# Calculated Debye temperature and volume per atom of crystals that contain sulfur

The following Debye temperature and volume per atom of 11 crystals that contain sulfur come from calculations I ran in VASP with PBEsol.

```
crystal     structure  elastic Debye temperature (K)  volume per atom (Å³)
NaYSO            Pmm2                            186                  22.4
Ba2Se3S            P1                            174                  31.1
Be4SeS3         P-43m                            617                  14.8
YPb3S4          Pm-3m                            201                  24.6
TlBiS2           R-3m                            202                  26.1
Zn5TeSeS3         R3m                            297                  21.5
Cd4Se3S         P-4m2                            189                  27.3
In2Cu2SeS3         C2                            267                  21.6
CaMoS4         I4_1/a                            234                  23.1
MgPbS2           R-3m                            299                  21.5
Be3HgSe2S2       P3m1                            351                  18.0
```

The volume per atom is largest for Ba2Se3S and smallest for Be4SeS3. Where the Debye temperature is higher, the volume per atom tends to be smaller. TlBiS2 and NaYSO go against this: TlBiS2 has the higher Debye temperature of the two (202 K against 186 K), yet its volume per atom is larger (26.1 Å³ against 22.4 Å³).